The following 11 crystals of two elements were calculated with r2SCAN in VASP 6.6.1, and the table reports their mean nearest-neighbour distance and density. The mean atomic mass column follows from the formula of each crystal and is included for reference.

| crystal | structure | mean nearest-neighbour distance (Å) | mean atomic mass (u) | density (g/cm³) |
|---|---|---|---|---|
| SiGe7 | Cmm2 | 2.417 | 67 | 4.973 |
| RbBr | CsCl type | 3.575 | 83 | 3.903 |
| Si3C5 | P-43m | 1.744 | 18 | 3.269 |
| TaW | R-3m | 2.833 | 182 | 17.393 |
| ZrH2 | fluorite | 2.078 | 31 | 5.604 |
| ZrNb2 | P-6m2 | 2.784 | 92 | 7.827 |
| YAu3 | Cu3Au type | 3.059 | 170 | 13.938 |
| NbW | R-3m | 2.768 | 138 | 13.245 |
| Cr3Re | P4/mmm | 2.514 | 86 | 11.615 |
| Si3Sn2 | C2/m | 2.455 | 64 | 4.219 |
| SrAl4 | I4/mmm | 2.799 | 39 | 2.926 |

- The largest mean nearest-neighbour distance in the table belongs to RbBr (3.575 Å), and the smallest to Si3C5 (1.744 Å).
- Crystals with a larger mean nearest-neighbour distance tend to have a higher mean atomic mass as well, although the trend is not without exceptions.
- A case that does not fit is the comparison of RbBr (mean nearest-neighbour distance 3.575 Å, mean atomic mass 83 u) with NbW (mean nearest-neighbour distance 2.768 Å, mean atomic mass 138 u), where the larger mean nearest-neighbour distance is accompanied by a lower mean atomic mass.
- A further exception is SrAl4 compared with Cr3Re: the mean nearest-neighbour distance of SrAl4 is larger (2.799 Å against 2.514 Å), yet its mean atomic mass is lower (39 u against 86 u).
- Although their mean nearest-neighbour distances are almost equal, at 2.768 Å and 2.799 Å, NbW and SrAl4 differ markedly in mean atomic mass: 138 u against 39 u.